Below are 17 crystals of space group R3m that contain tellurium with their volume per atom and density. All values were calculated with rev-vdW-DF2 using VASP 6.6.1.

```
crystal      volume per atom (Å³)  density (g/cm³)
GaInGe2Te5                   28.5            6.271
Ge2As2Te4S                   26.7            5.784
PbBi2Te2S2                   29.5            7.584
GeBi2Te2Se2                  29.9            7.168
Sc2GeTe4                     28.9            5.527
GaBiSb2Te6                   31.7            6.755
Zn4SnTe4Se                   24.2            6.649
Ge3Bi2Te6                    30.7            6.893
ScGe2SbTe5                   30.0            5.848
GeSnTeSe                     27.6            5.974
InBiSb2Te6                   32.8            6.754
NbTe2                        26.5            7.276
WTeS                         21.4            8.883
CdSiTe2Se                    26.1            6.042
AlBiSb2Te6                   31.7            6.519
NaGaTe2                      32.2            4.488
Ge2BiSb3Te8                  31.5            6.548
```

Values of volume per atom range from 21.4 Å³ for WTeS to 32.8 Å³ for InBiSb2Te6. In this table the density and the volume per atom show no clear relation. Density is the mean atomic mass divided by the volume per atom. With mass in u and volume in Å³, multiplying by 1.6605 gives g/cm³.